**Crystals of space group I-42m: lattice parameter a and band gap**

This screening covers 7 crystals of space group I-42m. For each crystal, the lattice parameter a and band gap were computed at the LAK level using VASP 6.6.1.

```
crystal    a (Å)  band gap (eV)
TiSn3O8    4.985          2.838
Hf3TiO8    5.029          3.845
ZrHf3O8    5.085          5.164
ZnCu2GeS4  5.353          0.888
KScHf2O6   5.570          3.648
KYNb2O6    5.628          0.000
KLaNb2O6   5.722          0.000
```

The lattice parameter a generally decreases with increasing band gap. This holds for most, though not necessarily all, of the crystals. Compare ZrHf3O8 with TiSn3O8. The band gap is 5.164 eV for ZrHf3O8 and 2.838 eV for TiSn3O8. The lattice parameter a, however, is 5.085 Å for ZrHf3O8 and 4.985 Å for TiSn3O8, so that of ZrHf3O8 is larger. The lattice parameter a of KLaNb2O6 is the largest in this set, at 5.722 Å. At the other end, TiSn3O8 has a lattice parameter a of 4.985 Å. Splitting the table helps here. The 3 crystals that contain potassium average 5.640 Å in lattice parameter a, and the rest average 5.113 Å.